### Computed elastic constant C13 and refractive index, crystals of three elements

This table gives calculated elastic constant C13 and refractive index of 9 crystals of three elements. The calculations were done with PBE+D3(BJ) in the unnamed plane-wave code.

| crystal | structure | C13 (GPa) | long-wavelength refractive index |
|---|---|---|---|
| CaPb3I8 | P-3m1 | 9 | 2.4 |
| WSeS | P-6m2 | 12 | 3.5 |
| PtSnS4 | P3m1 | 18 | 3.3 |
| Sc2Br3F3 | R3 | 4 | 1.8 |
| Sc2I3Br3 | R3 | 4 | 2.2 |
| WSeS | P-3m1 | 12 | 3.5 |
| Al2SeS | P-3m1 | 10 | 2.5 |
| Al2SeS | P-6m2 | 10 | 2.5 |
| SiSnS4 | P-4m2 | 13 | 2.4 |

Most crystals with a higher refractive index also have a higher elastic constant C13, with some exceptions. The trend does not always hold. Al2SeS (P-3m1) has a higher refractive index than SiSnS4 (2.5 against 2.4), yet its elastic constant C13 is lower: 10 GPa compared with 13 GPa. Averaged over the 6 crystals that contain sulfur, the elastic constant C13 is 12 GPa. For the remaining crystals it is 6 GPa.